Using VASP with PBE, we calculated the lattice parameter c and minimum direct gap of 13 crystals of space group I-42m that contain sulfur. The table summarizes the values.

```
crystal     c (Å)  minimum direct gap (eV)
SrLi2SnS4    8.11                     2.47
KAg2SbS4     9.23                     1.13
KTaAg2S4     9.52                     1.26
BaZrAl2S6    9.75                     0.48
Li2TiCu2S4  10.27                     1.55
Li2Cu2SnS4  10.49                     0.39
TiCu4S4     10.66                     1.74
Ag3PS4      10.94                     1.23
Na3PS4      11.01                     2.93
HfAg4S4     11.38                     1.57
ZnAg2SnS4   12.17                     0.20
Zr2HfTiS8   12.85                     0.74
Zr3HfS8     12.88                     1.15
```

No consistent pattern links the minimum direct gap to the lattice parameter c here. It should be kept in mind that some of these crystals exist only on paper. Calculations like these cannot show whether they can be made.